### Computed density and volume per atom of crystals of two elements

For each of 18 crystals of two elements, the density and volume per atom were calculated with PBE in the unnamed code and entered in the table below.

| crystal | structure | density (g/cm³) | volume per atom (Å³) |
|---|---|---|---|
| Sr2C | rutile | 3.42 | 30.3 |
| NbTe | CsCl type | 9.11 | 20.1 |
| SrO3 | I4/mcm | 2.57 | 21.9 |
| GaMo | P2_13 | 8.78 | 15.7 |
| CsI | P4mm | 4.25 | 50.8 |
| ZrC | NiAs type | 6.58 | 13.0 |
| MnH5 | R-3m | 2.55 | 6.5 |
| MnO | I4mm | 5.38 | 10.9 |
| Ge5As | R-3m | 5.45 | 22.3 |
| MgF | rock salt | 2.42 | 14.9 |
| LaPb2 | I4/mmm | 9.54 | 32.1 |
| GaSi3 | P6_3/mmc | 4.08 | 15.7 |
| Ag2O | Pn-3m | 6.91 | 18.6 |
| BeTe2 | I4_1/amd | 6.37 | 22.9 |
| Mn2Co | antifluorite | 6.97 | 13.4 |
| SnSe2 | P4/mmm | 5.99 | 25.6 |
| NaSr | Fd-3m | 1.91 | 48.0 |
| In3P2 | P1 | 5.21 | 25.9 |

The highest density belongs to LaPb2 (9.54 g/cm³) and the lowest to NaSr (1.91 g/cm³). The volume per atom and the density show no evident connection here. The density equals the mean atomic mass divided by the volume per atom. With the mass in u and the volume in Å³, the quotient is multiplied by 1.6605 to give g/cm³.